For 9 films with (001) faces, the table shows density of states near the Fermi level, work function and net spin moment per atom. These are results of PBE calculations run in VASP. Before these calculations, each structure was relaxed using PBEsol.

```
crystal          crystal structure                     film  DOS within 0.2 eV of the Fermi level (states/eV per atom)  work function (eV)  net moment per atom (μB)
Ta2Fe7(001)                      –  13 Å, Ta at the surface                                                        1.0               4.843                      1.67
MnAu2(001)                  I4/mmm                    8.6 Å                                                        0.6               4.808                      1.45
FeF2(001)                   rutile                    4.2 Å                                                        0.7               4.203                      1.33
MgFe2O3(001)                I4/mmm                   19.3 Å                                                        0.5               3.303                      1.33
MnSi(001)                    P2_13                    4.5 Å                                                        0.6               4.374                      1.08
CoCu(001)                     P2/m                   22.3 Å                                                        0.9               4.884                      0.80
MgMn2AlGe2(001)                  –  12 Å, Mg at the surface                                                        0.4               3.640                      0.62
CoNi2CuIr(001)                   –  12 Å, Ir at the surface                                                        1.3               5.368                      0.52
TaFe2MoSi4(001)                  –   9 Å, Ta at the surface                                                        0.7               3.531                      0.15
```

The lowest density of states near the Fermi level is that of MgMn2AlGe2(001), 0.4 states/eV per atom. The highest is that of CoNi2CuIr(001), 1.3 states/eV per atom. On the whole, the density of states near the Fermi level is higher where the work function is larger. One exception: MnAu2(001) has a larger work function than FeF2(001), 4.808 eV against 4.203 eV, but a lower density of states near the Fermi level, 0.6 states/eV per atom against 0.7 states/eV per atom.